The density of states near the Fermi level, substitution energy and distance to the site's neighbours of 10 point defects in crystals that contain iridium were calculated with HSE06, using the unnamed plane-wave code, and are given in the table.

```
crystal    crystal structure                      defect  DOS within 0.4 eV of the Fermi level (states/eV per atom)  substitution energy (eV)  mean distance to neighbours (Å)
BaIn9Ir2              P6/mmm  Zn-doped, cell of 24 atoms                                                        0.2                       0.2                             3.04
VIr                   P4/mmm  Ta-doped, cell of 32 atoms                                                        0.7                      −0.5                             2.75
TiIr3             Cu3Au type  Ta-doped, cell of 32 atoms                                                        0.5                      −0.2                             2.73
IrSn2               fluorite  Sb-doped, cell of 24 atoms                                                        0.3                       0.0                             2.72
Ir3W                P6_3/mmc  Ru-doped, cell of 24 atoms                                                        0.4                      −0.1                             2.71
VIr3              Cu3Au type  Ti-doped, cell of 32 atoms                                                        0.3                      −1.3                             2.71
Ir5Sn7                  I4mm  Co-doped, cell of 36 atoms                                                        0.3                       1.4                             2.69
Ir                       fcc  Ta-doped, cell of 27 atoms                                                        0.6                      −3.2                             2.68
IrGe4                 P3_121  Ru-doped, cell of 30 atoms                                                        0.2                       0.4                             2.52
LaGa2PtIr               Cmme  Ge-doped, cell of 30 atoms                                                        0.4                      −0.2                             2.47
```

Crystals with a higher substitution energy mostly have a lower density of states near the Fermi level, with some exceptions. Ta-doped TiIr3 and Ti-doped VIr3 go against this: Ta-doped TiIr3 has the higher substitution energy (−0.2 eV against −1.3 eV) but the higher density of states near the Fermi level (0.5 states/eV per atom against 0.3 states/eV per atom). The substitution energy of Co-doped Ir5Sn7, 1.4 eV, is the highest in the table. That of Ta-doped Ir, −3.2 eV, is the lowest. Each defect is neutral, and its energy is for atoms exchanged with the pure elements.